### Results for crystals of space group P-4m2: Grüneisen parameter, maximum zone-centre phonon frequency without LO shift and elastic constant C13

This table holds calculated Grüneisen parameter, maximum zone-centre phonon frequency without LO shift and elastic constant C13 for 14 crystals of space group P-4m2. The calculations were done in UPET 0.3.1 at the PET-OMAD-S level.

\begin{tabular}{lrrr}
\hline
crystal & Grüneisen parameter at 300 K & max. phonon at Γ, no LO shift (cm⁻¹) & C13 (GPa) \\
\hline
GaBN2 & 0.990 & 920.5 & 169.3 \\
Si7Sn & 0.280 & 482.4 & 59.0 \\
AlGa2InP4 & 0.589 & 432.8 & 58.3 \\
Si5Sn3 & 0.394 & 428.1 & 48.8 \\
Ga4AsP3 & 0.673 & 363.6 & 54.8 \\
Ga3InP4 & 0.653 & 359.0 & 57.1 \\
SiGe2Pb & 0.816 & 345.8 & 39.7 \\
GaIn3P4 & 0.653 & 336.5 & 54.4 \\
AlIn3Sb4 & 0.475 & 304.2 & 35.2 \\
ZnCd2HgS4 & 0.516 & 295.2 & 56.0 \\
Zn2SeS & 0.787 & 284.4 & 56.4 \\
MgZnTe2 & 0.727 & 270.1 & 34.5 \\
Cd4Se3S & 0.387 & 255.3 & 47.6 \\
Zn2TeSe & 0.818 & 195.1 & 43.7 \\
\hline
\end{tabular}

Of the crystals in the table, GaBN2 has the highest maximum zone-centre phonon frequency without LO shift (920.5 cm⁻¹) and Zn2TeSe the lowest (195.1 cm⁻¹). Crystals with a higher maximum zone-centre phonon frequency without LO shift mostly have a higher elastic constant C13 as well.

One exception is Si5Sn3. Its maximum zone-centre phonon frequency without LO shift is higher than that of Zn2SeS (428.1 cm⁻¹ against 284.4 cm⁻¹), and still its elastic constant C13, at 48.8 GPa, is lower than that of Zn2SeS, at 56.4 GPa. We also find the tendency broken for SiGe2Pb relative to ZnCd2HgS4. Even though the maximum zone-centre phonon frequency without LO shift of SiGe2Pb is higher (345.8 cm⁻¹, against 295.2 cm⁻¹ for ZnCd2HgS4), the computed elastic constant C13 of SiGe2Pb, 39.7 GPa, is lower than the 56.0 GPa obtained for ZnCd2HgS4. Averaged over the 3 crystals that contain selenium, the maximum zone-centre phonon frequency without LO shift is 244.9 cm⁻¹. The remaining crystals give a mean of 412.6 cm⁻¹.